### Crystals that contain lanthanum: band gap, density and volume per atom

Quantum ESPRESSO calculations with revPBE provided the band gap, density and volume per atom of the 9 crystals that contain lanthanum in the table.

```
crystal            band gap (eV)  density (g/cm³)  volume per atom (Å³)
LaYAl2O6 (R32)               4.6              5.7                10.996
LaLuO3 (P3m1)                4.3              8.0                14.954
LaAlO3 (R-3c)                4.1              6.3                11.363
LaYO3 (P3m1)                 4.1              5.9                15.497
LaGaO3 (R-3c)                3.3              6.9                12.413
LaYGa2O6 (P4/mmm)            3.0              6.5                11.853
LaBi (rock salt)             0.0              7.7                37.589
La2AlPtPb2 (Imm2)            0.0              8.9                28.587
La2AlPtSi2 (Imm2)            0.0              6.7                23.049
```

In general, the volume per atom is larger where the density is higher. LaLuO3 departs from this tendency: its density is higher than that of La2AlPtSi2 (8.0 g/cm³ against 6.7 g/cm³), yet its volume per atom is smaller (14.954 Å³ against 23.049 Å³). The relation used is density = 1.6605 × (mean atomic mass / volume per atom), where the mass is in u, the volume in Å³ and the density in g/cm³. Densities obtained with revPBE are usually slightly lower than measured, since the calculated volumes are slightly larger.